For 11 point defects in crystals that contain tungsten, the density of states near the Fermi level, distance to the site's neighbours and change in volume per atom given below were calculated at the PBE level using GPAW 26.7.0.

| crystal | crystal structure | defect | DOS within 0.4 eV of the Fermi level (states/eV per atom) | mean distance to neighbours (Å) | change in volume (%) |
|---|---|---|---|---|---|
| W2MoN3 | Pmn2_1 | 8.33% O | 0.47 | 2.317 | 1.5 |
| Ti3Al2W3C4 | P-3m1 | 25% Fe | 0.41 | 2.834 | -1.2 |
| NbWSi4 | C2/m | 12.5% Ga | 0.31 | 2.700 | 1.9 |
| TaNbW2 | P2/m | 25% Zr | 0.80 | 2.841 | 1.1 |
| Al10WMo | P312 | 10% Pb | 0.27 | 2.923 | 7.0 |
| WSiGe | I4mm | V-doped, cell of 27 atoms | 0.24 | 2.658 | -0.5 |
| Al4W | I4/m | Mo-doped, cell of 25 atoms | 0.46 | 2.792 | 0.0 |
| WC | WC type | 12.5% Mo | 0.16 | 2.208 | -0.1 |
| ZrGa6W | C2/m | 5.56% Ge | 0.35 | 2.855 | 0.5 |
| Ti2AlW2C3 | P3m1 | 16.7% Ge | 0.31 | 2.945 | -0.3 |
| TaWMo2 | Heusler | Nb-doped, cell of 32 atoms | 0.49 | 2.793 | 0.4 |

Of all entries, the change in volume per atom is largest for Al10WMo with 10% Pb, at 7.0 %, and smallest for Ti3Al2W3C4 with 25% Fe, at -1.2 %. For these crystals, density of states near the Fermi level and change in volume per atom vary largely independently of one another. The 3 crystals that contain molybdenum have a mean change in volume per atom of 3.0 %, compared with 0.2 % for the rest.